I computed the mean nearest-neighbour distance and band gap of 7 crystals of space group I4mm at the revTPSS level with VASP, and the table below summarizes the values. Note on the mean atomic mass: it follows from the formula and does not depend on the calculations.

```
crystal     mean nearest-neighbour distance (Å)  mean atomic mass (u)  band gap (eV)
BaZr2PbO6                                 2.191                 62.30          3.408
WSnO5                                     1.869                 54.65          2.184
BaTi2PbO6                                 2.090                 53.63          1.907
HfWO5                                     1.876                 63.19          1.591
BaSn2PbO6                                 2.186                 67.79          1.225
BaPtSi3                                   2.630                 83.33          0.000
W2MoSi3Ge3                                2.611                 85.09          0.000
```

I obtain the largest mean nearest-neighbour distance for BaPtSi3, with 2.630 Å, and the smallest for WSnO5, with 1.869 Å. The mean nearest-neighbour distance and the mean atomic mass mostly rise together in this table: a larger mean nearest-neighbour distance usually goes with a higher mean atomic mass. For BaZr2PbO6 and HfWO5, the trend is reversed: BaZr2PbO6 has the larger mean nearest-neighbour distance of the two (2.191 Å and 1.876 Å), but the mean atomic mass of BaZr2PbO6 (62.30 u) is lower than that of HfWO5 (63.19 u).